# Computed mean nearest-neighbour distance, minimum direct gap and formation energy for crystals of space group I-4

The table below lists the mean nearest-neighbour distance, minimum direct gap and formation energy of 10 crystals of space group I-4, all calculated with HSE06 in the unnamed code.

| crystal | mean nearest-neighbour distance (Å) | minimum direct gap (eV) | formation energy (eV/atom) |
|---|---|---|---|
| LiAgB2Te4 | 2.403 | 2.07 | -0.09 |
| GeSnS4 | 2.252 | 3.33 | -0.39 |
| CdAgAuSiS4 | 2.294 | 1.73 | -0.47 |
| GaInHgTe4 | 2.696 | 1.40 | -0.42 |
| Li2InBS4 | 2.131 | 4.14 | -0.96 |
| CdCuAgSiS4 | 2.269 | 2.15 | -0.61 |
| InAg2BS4 | 2.165 | 2.41 | -0.44 |
| AlCu2BSe4 | 2.208 | 2.65 | -0.51 |
| ZnCuAgSiTe4 | 2.595 | 1.00 | -0.28 |
| MgBeGe2As4 | 2.366 | 1.52 | -0.26 |

The minimum direct gap ranged from 1.00 eV for ZnCuAgSiTe4 up to 4.14 eV for Li2InBS4. The table showed a tendency for the minimum direct gap to be smaller in crystals whose mean nearest-neighbour distance was larger. GeSnS4 and InAg2BS4 were one exception. Although GeSnS4 had the larger mean nearest-neighbour distance (2.252 Å, against 2.165 Å for InAg2BS4), its minimum direct gap of 3.33 eV was larger than the 2.41 eV of InAg2BS4.